For this table I ran VASP with LDA on 9 crystals that contain aluminium and took their c-axis product of resistivity and mean free path and density from the output. Keep in mind that volumes from LDA tend to be a little smaller than measured ones, which makes the densities slightly too high.

| crystal | c-axis product of resistivity and mean free path (×10⁻¹⁶ Ω m²) | density (g/cm³) |
|---|---|---|
| AlCuPt (P3m1) | 7.558 | 11.7 |
| TiAl2Pt (P4/mmm) | 17.889 | 8.4 |
| Al2CoRu (P4/mmm) | 10.280 | 7.4 |
| AlNiCu (P3m1) | 7.930 | 7.1 |
| AlCu (R-3m) | 9.917 | 5.8 |
| TiAl2Rh (P3m1) | 12.520 | 5.7 |
| TiAl2Ag (P3m1) | 13.959 | 5.5 |
| TiAl2Ni (P4/mmm) | 13.683 | 5.0 |
| Al2Ni (P-3m1) | 8.595 | 4.7 |

As far as I can tell, knowing the c-axis product of resistivity and mean free path of a crystal in this set tells you little about its density.